# Computed volume per atom and density for crystals of space group I4_1/amd

The table below lists the volume per atom and density of 15 crystals of space group I4_1/amd, calculated with PBE in VASP. The formula alone determines the mean atomic mass, so that column is not a result of the calculations.

| crystal | volume per atom (Å³) | mean atomic mass (u) | density (g/cm³) |
|---|---|---|---|
| F | 5.49 | 19.0 | 5.7 |
| Mg2O | 13.89 | 21.5 | 2.6 |
| Cu2H | 8.92 | 42.7 | 7.9 |
| LaBe2 | 19.37 | 52.3 | 4.5 |
| MoS2 | 17.49 | 53.4 | 5.1 |
| Cu | 13.26 | 63.5 | 8.0 |
| DyAgH2 | 13.10 | 68.1 | 8.6 |
| Be2Au | 12.62 | 71.7 | 9.4 |
| AlRu2 | 15.15 | 76.4 | 8.4 |
| SnSe2 | 30.45 | 92.2 | 5.0 |
| As2Te | 24.62 | 92.5 | 6.2 |
| Tb2GeO | 20.08 | 101.6 | 8.4 |
| Ba | 60.45 | 137.3 | 3.8 |
| BiTe2 | 46.40 | 154.7 | 5.5 |
| Pb | 33.30 | 207.2 | 10.3 |

Compare the volume per atom and mean atomic mass columns: a larger volume per atom tends to go with a higher mean atomic mass. Be2Au and LaBe2 break the rule: LaBe2 has a larger volume per atom (19.37 Å³ against 12.62 Å³) and still a lower mean atomic mass (52.3 u against 71.7 u). Start with the extremes: the volume per atom is largest for Ba, at 60.45 Å³, and smallest for F, at 5.49 Å³.